Maximum atomic spin moment and maximum gap near the Fermi level in point defects in crystals that contain oxygen

I ran AM05 calculations in SIESTA for 10 point defects in crystals that contain oxygen, and the table collects the resulting maximum atomic spin moment and maximum gap near the Fermi level. I used crystal structures that had already been relaxed with PBEsol.

| crystal | crystal structure | defect | max. spin moment of an atom (μB) | max. gap near the Fermi level (eV) |
|---|---|---|---|---|
| NiO | R-3m | O vacancy, cell of 27 atoms | 1.2 | 0.265 |
| HfGeSn2O8 | Immm | Sn vacancy, cell of 23 atoms | 0.9 | 1.040 |
| ZnCdSn2O6 | R3 | Al-doped, cell of 40 atoms | 0.1 | 1.332 |
| AlGaCu2O4 | P-3m1 | Ga vacancy, cell of 31 atoms | 0.3 | 1.518 |
| Ba2ZrHfO6 | P4/mmm | N-doped, cell of 30 atoms | 0.6 | 2.232 |
| SrTiO3 | cubic perovskite | Ti vacancy, cell of 34 atoms | 0.3 | 2.327 |
| HfO2 | P2_1/c | Cu interstitial, cell of 25 atoms | 0.2 | 2.477 |
| Li2TaNbO6 | R3 | Nb vacancy, cell of 39 atoms | 0.9 | 2.968 |
| Al2AsPO8 | I-4 | Al vacancy, cell of 23 atoms | 0.7 | 2.978 |
| ScAlO3 | R32 | Ti-doped, cell of 40 atoms | 0.7 | 3.402 |

Here the maximum gap near the Fermi level and the maximum atomic spin moment appear to go their own ways. The O vacancy in NiO has the largest maximum atomic spin moment here (1.2 μB), while Al-doped ZnCdSn2O6 sits at the other end with 0.1 μB.